This table gives calculated values of the maximum gap near the Fermi level and maximum atomic spin moment for 7 lead-doped crystals that contain oxygen, with every calculation done in GPAW at the PBE level.

\begin{tabular}{lrrrr}
\hline
crystal & crystal structure & defect & max. gap near the Fermi level (eV) & max. spin moment of an atom (μB) \\
\hline
AlInCu2O4 & C2/m & Pb-doped, cell of 32 atoms & 1.2 & 0.07 \\
Fe2BiSbO6 & R3 & Pb-doped, cell of 40 atoms & 0.5 & 3.74 \\
TiFeO3 & R3c & Pb-doped, cell of 40 atoms & 0.7 & 3.59 \\
LaYAl2O6 & Imm2 & Pb-doped, cell of 40 atoms & 2.0 & 0.25 \\
VAlO4 & P6\_3mc & Pb-doped, cell of 36 atoms & 2.4 & 0.19 \\
Na5AuSO2 & P4/mmm & Pb-doped, cell of 36 atoms & 1.1 & 0.12 \\
ScFeBi2O6 & R3 & Pb-doped, cell of 30 atoms & 0.4 & 3.92 \\
\hline
\end{tabular}

The maximum gap near the Fermi level and the maximum atomic spin moment appear to be inversely linked, since a larger maximum gap near the Fermi level generally comes with a smaller maximum atomic spin moment in this set. Pb-doped LaYAl2O6 does not follow this trend, however: its maximum gap near the Fermi level is larger than that of Pb-doped Na5AuSO2 (2.0 eV against 1.1 eV), yet its maximum atomic spin moment, 0.25 μB, is larger than the 0.12 μB of Pb-doped Na5AuSO2. The crystals Pb-doped VAlO4 and Pb-doped AlInCu2O4 break the pattern as well, since Pb-doped VAlO4 combines the larger maximum gap near the Fermi level of the two (2.4 eV vs. 1.2 eV) with a larger maximum atomic spin moment (0.19 μB vs. 0.07 μB).